Results for films that contain indium: surface energy, minimum direct gap and mean nearest-neighbour distance

Calculations with r2SCAN in VASP 6.6.1 give the surface energy, minimum direct gap and mean nearest-neighbour distance for each of the 8 films that contain indium in the table.

```
crystal,crystal structure,film,surface energy (J/m²),minimum direct gap (eV),mean nearest-neighbour distance (Å)
AlInO3(11-20),R3c,7.7 Å,1.5,2.33,1.90
InAlN2(010),Pna2_1,16.6 Å,2.0,1.74,1.93
ScInN2(010),Pmc2_1,6.1 Å,1.4,1.95,2.05
In2O3(0001),R-3c,7.4 Å,1.3,2.09,2.07
AlInAs2(11-20),R3m,8.4 Å,0.7,1.69,2.48
In3As2P(100),I-4m2,6.4 Å,0.7,1.22,2.59
GaIn3Te2Se2(100),C2,8.2 Å,0.1,1.21,2.63
InSb(10-10),wurtzite,4.0 Å,0.3,1.67,2.81
```

As a tendency, a larger minimum direct gap goes with a smaller mean nearest-neighbour distance. A few crystals may depart from it. The trend does not hold for In2O3(0001) and InAlN2(010). Although In2O3(0001) has the larger minimum direct gap, 2.09 eV compared with 1.74 eV, its mean nearest-neighbour distance of 2.07 Å is larger than that of InAlN2(010), 1.93 Å.